## Computed electron affinity and minimum direct gap, films with (100) faces

The table lists electron affinity and minimum direct gap for 9 films with (100) faces, calculated with HSEsol in VASP 6.6.1. These calculations use structures previously relaxed with PBEsol.

| crystal | crystal structure | film | electron affinity (eV) | minimum direct gap (eV) |
|---|---|---|---|---|
| ZrO2(100) | P4_2/nmc | 5.4 Å | 1.68 | 4.1 |
| BaZnSO(100) | Cmcm | 3.9 Å | 1.87 | 3.8 |
| AlPS4(100) | I-4 | 5.5 Å | 2.88 | 4.1 |
| NaZnP(100) | P4/nmm | 10.0 Å | 2.95 | 1.3 |
| SiGe(100) | Pmma | 9.8 Å, H-capped | 3.29 | 1.7 |
| GaInP2(100) | Pmn2_1 | 4.0 Å | 3.50 | 2.7 |
| HfTiO4(100) | C2 | 4.9 Å | 3.67 | 5.6 |
| PaSbP(100) | – | 9 Å, P at the surface | 4.12 | 0.5 |
| SiGeO4(100) | P-42_1m | 4.3 Å | 5.04 | 5.0 |

Knowing the electron affinity of a crystal here says little about its minimum direct gap. Of all entries, SiGeO4(100) has the largest electron affinity at 5.04 eV, while ZrO2(100) has the smallest at 1.68 eV.